# Results for crystals that contain oxygen: density of states near the Fermi level, density, band gap and mean nearest-neighbour distance

Using SIESTA 5.4.2 at the WC level, we obtain the density of states near the Fermi level, density, band gap and mean nearest-neighbour distance of 10 crystals that contain oxygen, listed in the table. Band gaps from WC usually come out smaller than measured ones.

```
crystal      structure  DOS within 0.2 eV of the Fermi level (states/eV per atom)  density (g/cm³)  band gap (eV)  mean nearest-neighbour distance (Å)
SrCuO2            Cmcm                                                       0.17            5.373            0.0                                 2.04
Hf6O             P-31m                                                       0.51           13.596            0.0                                 2.25
Pb2SO             R-3m                                                       0.02            9.003            0.0                                 2.71
Ba2NbSnO6         I4/m                                                       0.19            6.532            0.0                                 2.17
PtAs2O6          P-31m                                                       0.34            7.545            0.0                                 1.95
RbO          rock salt                                                       3.39            3.852            0.0                                 2.80
NbO2          I4_1/amd                                                       0.24            5.918            0.0                                 2.01
Sr2HfRuO6         I4/m                                                       0.27            7.191            0.0                                 2.11
NbSnPb2O6         I4/m                                                       0.19            8.567            0.0                                 2.14
Mg3Sn2As2O2     I4/mmm                                                       0.05            5.040            0.0                                 2.46
```

For these crystals, knowing the density tells us little about the mean nearest-neighbour distance. Hf6O gives the highest density, 13.596 g/cm³. At the other end, RbO gives 3.852 g/cm³.